## Density, volume per atom and minimum direct gap in a set of crystals that contain magnesium

The table lists the density, volume per atom and minimum direct gap of 18 crystals that contain magnesium, calculated with HSE06 in VASP.

| crystal | density (g/cm³) | volume per atom (Å³) | minimum direct gap (eV) |
|---|---|---|---|
| MgWN2 (P6_3/mmc) | 10.217 | 9.6 | 2.46 |
| MgHfN2 (I4_1/amd) | 8.692 | 11.0 | 1.80 |
| MgHgTe2 (I-42d) | 5.776 | 34.5 | 1.57 |
| Mg3Hg2Se5 (I-4m2) | 5.237 | 27.5 | 1.44 |
| MgZnPbSe3 (P3m1) | 5.114 | 28.9 | 2.11 |
| MgCu2GeSe2S2 (C2) | 4.390 | 21.1 | 1.71 |
| MgTiN2 (R-3m) | 4.304 | 9.7 | 2.59 |
| MgZnO2 (Pmc2_1) | 4.241 | 11.9 | 3.82 |
| Mg3CdTe4 (P-43m) | 4.239 | 34.1 | 2.69 |
| MgBe2As2 (P-3m1) | 4.048 | 15.8 | 3.22 |
| MgSiO3 (R-3) | 3.820 | 8.7 | 8.31 |
| MgCuAgSiS4 (I-4) | 3.609 | 20.2 | 2.77 |
| MgSc2O4 (R3m) | 3.470 | 12.2 | 5.05 |
| NaMg2AlSe4 (I-42m) | 3.261 | 26.4 | 3.57 |
| Mg2Ge (antifluorite) | 3.103 | 21.6 | 1.74 |
| SrMg2P2 (P-3m1) | 2.850 | 23.1 | 3.00 |
| LiMg2GaS4 (I-42m) | 2.457 | 21.4 | 4.40 |
| MgS (P3m1) | 2.069 | 22.6 | 4.54 |

- As a tendency, the minimum direct gap decreases as the density increases, so crystals with a higher density mostly show a smaller minimum direct gap.
- An exception is MgZnO2, whose density of 4.241 g/cm³ is higher than that of Mg2Ge (3.103 g/cm³), while its minimum direct gap, 3.82 eV, is larger than that of Mg2Ge, 1.74 eV.
- Grouping the crystals shows that the 3 which contain nitrogen reach a mean density of 7.738 g/cm³, against 3.846 g/cm³ for the others.

Calculations of this kind cannot tell whether every crystal in this list can actually be made. Some are known only on paper.